The table below lists the work function and net spin moment per atom of 11 films with (11-20) faces, all calculated with LDA in CP2K 2026.2. For the structures, we used geometries relaxed with PBEsol.

```
crystal         crystal structure   film  work function (eV)  net moment per atom (μB)
CrB2(11-20)                P6/mmm  5.9 Å               5.818                       0.1
CrCuS2(11-20)                 R3m  3.5 Å               4.880                       0.8
MnSiSb2(11-20)               P3m1  8.1 Å               4.843                       0.8
CoCu2Ag(11-20)               P3m1  3.9 Å               4.780                       0.5
CrSb(11-20)             NiAs type  7.9 Å               4.626                       1.5
ZnCrTe2(11-20)               R-3m  3.9 Å               4.589                       1.0
Cr2SbTe(11-20)              P-6m2  8.0 Å               4.525                       1.6
MnCrTe2(11-20)              P-3m1  8.2 Å               4.364                       1.9
CrTe(11-20)             NiAs type  4.0 Å               4.260                       1.8
VTl2CS(11-20)               P-6m2  6.9 Å               3.775                       0.2
KTiSe2(11-20)                 R3m  5.6 Å               3.353                       0.0
```

The net spin moment per atom ranges from 0.0 μB for KTiSe2(11-20) up to 1.9 μB for MnCrTe2(11-20). Across these crystals, the net spin moment per atom and the work function do not appear to be related in any obvious way. The 4 crystals that contain tellurium have a mean net spin moment per atom of 1.6 μB, compared with 0.6 μB for the rest.